The band gaps of crystals that contain magnesium

For 11 crystals that contain magnesium, the table gives the band gaps. The values come from calculations with PW91, carried out in FLEUR MaX-R8.1. The structures used here come from an earlier relaxation with PBEsol. The formula alone fixes the mean atomic mass listed in the table. Band gaps calculated with PW91 are usually smaller than measured ones.

```json
[
  {"crystal": "Li2Mg2CO", "structure": "R3m", "band gap (eV)": 0.000, "mean atomic mass (u)": 15.1},
  {"crystal": "Li3Mg5", "structure": "Im-3m", "band gap (eV)": 0.000, "mean atomic mass (u)": 17.8},
  {"crystal": "CaMg2Bi2", "structure": "P-3m1", "band gap (eV)": 0.578, "mean atomic mass (u)": 101.3},
  {"crystal": "Mg2Ge", "structure": "antifluorite", "band gap (eV)": 0.172, "mean atomic mass (u)": 40.4},
  {"crystal": "Mg3Sn2As2O2", "structure": "I4/mmm", "band gap (eV)": 0.000, "mean atomic mass (u)": 54.7},
  {"crystal": "MgZnSe2", "structure": "R3m", "band gap (eV)": 1.653, "mean atomic mass (u)": 61.9},
  {"crystal": "MgZn3O4", "structure": "Cm", "band gap (eV)": 1.385, "mean atomic mass (u)": 35.6},
  {"crystal": "MgZnO2", "structure": "P-6m2", "band gap (eV)": 1.319, "mean atomic mass (u)": 30.4},
  {"crystal": "Mg2ZnO3", "structure": "Immm", "band gap (eV)": 2.939, "mean atomic mass (u)": 27.0},
  {"crystal": "Mg2Sn", "structure": "antifluorite", "band gap (eV)": 0.000, "mean atomic mass (u)": 55.8},
  {"crystal": "Mg3CdO4", "structure": "Pm-3m", "band gap (eV)": 1.208, "mean atomic mass (u)": 31.2}
]
```

Of the crystals in the table, 4 contain zinc. Their band gap averages 1.824 eV, against 0.280 eV for the others. No clear trend links the band gap to the mean atomic mass here.